The table lists the change in volume per atom and distance to the site's neighbours of 7 point defects in crystals that contain barium, as calculated at the PET-OMat-S level with UPET 0.3.1.

| crystal | crystal structure | defect | change in volume (%) | mean distance to neighbours (Å) |
|---|---|---|---|---|
| BaSrZn2Ge2 | P-6m2 | La-doped, cell of 24 atoms | -2.64 | 3.4529 |
| BaCuP | P6_3/mmc | 12.5% Zn | 0.75 | 2.4640 |
| Ba2NaLiH6 | Fm-3m | Pb-doped, cell of 40 atoms | 3.71 | 2.2876 |
| Ba2CuSeO2 | P4/mmm | P-doped, cell of 24 atoms | 6.65 | 2.1381 |
| Ba2LaTaO6 | R-3 | W-doped, cell of 40 atoms | -0.04 | 2.0132 |
| Ba2LaRuO6 | P-1 | Co-doped, cell of 40 atoms | -1.63 | 1.9404 |
| BaRu2O6 | P-31m | Mn-doped, cell of 27 atoms | -1.04 | 1.9335 |

The distance to the site's neighbours ranges from 1.9335 Å for Mn-doped BaRu2O6 to 3.4529 Å for La-doped BaSrZn2Ge2. No clear relation between the distance to the site's neighbours and the change in volume per atom is apparent in this table. A mean distance to the site's neighbours of 2.0063 Å is obtained for the 4 crystals that contain oxygen, compared with 2.7348 Å for the rest.